**Ionisation energy, minimum direct gap and electron affinity of films with (111) faces**

Below are ionisation energy, minimum direct gap and electron affinity of 12 films with (111) faces. All values were calculated with PBEsol in VASP 6.6.1.

```
crystal,crystal structure,film,ionisation energy (eV),minimum direct gap (eV),electron affinity (eV)
Si4Cl(111),–,"13 Å, H-capped, Cl at the surface",5.616,1.512,4.891
Na4Ag2S3(111),–,"11 Å, Ag at the surface",5.404,0.698,4.706
Rb2TiCl6(111),Fm-3m,11.4 Å,6.655,2.228,4.453
CeO2(111),fluorite,6.2 Å,6.260,1.950,4.373
Cs2TiCl6(111),Fm-3m,5.9 Å,6.654,2.380,4.274
Ge(111),diamond,"9.9 Å, H-capped",4.467,0.427,4.041
Si(111),diamond,"18.9 Å, H-capped",4.681,1.571,3.970
Si4H(111),–,"13 Å, H-capped, H at the surface",4.727,1.671,3.870
Si3H(111),–,"9 Å, H-capped, H at the surface",4.794,1.743,3.793
K2S(111),antifluorite,17.0 Å,3.267,2.286,1.085
C(111),diamond,"6.2 Å, H-capped",3.817,2.924,0.893
K2Na4S3(111),–,"11 Å, K at the surface",2.358,1.493,0.866
```

Electron affinity and minimum direct gap are not clearly related here. C(111) has the largest minimum direct gap at 2.924 eV. Ge(111) has the smallest minimum direct gap at 0.427 eV.